**Table of effective hole mass, density and minimum direct gap for crystals that contain nitrogen**

The data set covers 13 crystals that contain nitrogen. For each of them the table gives the effective hole mass, density and minimum direct gap, calculated with PBEsol in VASP 6.6.1.

| crystal | hole mass (mₑ) | density (g/cm³) | minimum direct gap (eV) |
|---|---|---|---|
| LuScC3N6 (Cm) | 1.2 | 4.5 | 2.2 |
| Y2In3BN6 (Cm) | 1.1 | 6.0 | 0.8 |
| Li2GeN2 (I4/mmm) | 1.1 | 2.7 | 2.2 |
| Hf3N2O3 (Cmcm) | 0.9 | 9.3 | 3.4 |
| PbPN3 (Amm2) | 0.8 | 6.3 | 0.4 |
| Al3Ga3P2N4 (Cm) | 0.8 | 4.2 | 2.4 |
| Al6PN5 (Cm) | 0.7 | 3.1 | 0.6 |
| Al2GaN3 (Cmc2_1) | 0.7 | 4.3 | 3.4 |
| YAlGa2N4 (R3m) | 0.7 | 6.2 | 1.4 |
| Sc3In5N8 (Cmm2) | 0.7 | 5.7 | 0.9 |
| AlGa2N3 (Cc) | 0.5 | 5.2 | 2.5 |
| ScAlN2 (I4_1/amd) | 0.4 | 4.2 | 0.9 |
| B3AsN2 (I-4m2) | 0.4 | 4.6 | 0.8 |

The density ranges from 2.7 g/cm³ for Li2GeN2 up to 9.3 g/cm³ for Hf3N2O3. I could not find a clear link between the density and the effective hole mass in these data.